What follows are the calculated volume per atom and net spin moment per atom outside the frozen 4f shells of 10 crystals that contain cobalt. The method was PBE, and the program was VASP.

| crystal | volume per atom (Å³) | net moment per atom, without frozen 4f (μB) |
|---|---|---|
| Pr5In4Co2 (Pbam) | 26.0 | 0.000 |
| NdCoPdGe2 (P4/nmm) | 18.1 | 0.000 |
| NdAl2GaCo2 (Cmcm) | 16.6 | 0.000 |
| Er3CoSi3 (C2/m) | 19.1 | 0.000 |
| Ho2Co3Si5 (Ibam) | 14.7 | 0.028 |
| Sm4CoPd4As5 (Cmcm) | 20.0 | 0.075 |
| Tm2CoNi2 (Cmce) | 16.8 | 0.121 |
| Ba2TmCoTe5 (Cmc2_1) | 35.5 | 0.133 |
| SmCo4Sb6 (I-42m) | 20.4 | 0.192 |
| TmCo9Si4 (I4/mcm) | 12.0 | 0.354 |

There is no clear link between the volume per atom and the net spin moment per atom outside the frozen 4f shells in these crystals. Split the table in two. The 3 crystals that contain thulium average 0.203 μB in net spin moment per atom outside the frozen 4f shells, and the remaining ones average 0.042 μB.